## Crystals of space group R-3m, calculated formation energies

The formation energies shown here for 10 crystals of space group R-3m are calculated values. VASP was used, with PBEsol as the method. Unlike the other columns, the mean atomic mass follows directly from the formula.

\begin{tabular}{lrr}
\hline
crystal & formation energy (eV/atom) & mean atomic mass (u) \\
\hline
LaGe2BiO6 & -1.604 & 58.91 \\
ZnCd4O5 & -1.115 & 59.50 \\
Ti2Ta3V2C7 & -0.699 & 58.90 \\
TiSnN2 & -0.601 & 48.65 \\
PtSn3Se8 & -0.366 & 98.58 \\
K5CuSb2 & -0.346 & 62.82 \\
Ge2TeS3 & -0.144 & 61.51 \\
HfW4C5 & -0.077 & 97.39 \\
CrFeCu4Ge2 & 0.195 & 63.41 \\
GePb4 & 0.324 & 180.29 \\
\hline
\end{tabular}

A tendency can be seen for the mean atomic mass to be higher in crystals whose formation energy is higher. This does not hold for every pair. TiSnN2 has a higher formation energy than LaGe2BiO6 (−0.601 eV/atom against −1.604 eV/atom), but a lower mean atomic mass (48.65 u against 58.91 u). Among the listed crystals, the formation energy is highest for GePb4, at 0.324 eV/atom, and lowest for LaGe2BiO6, at −1.604 eV/atom.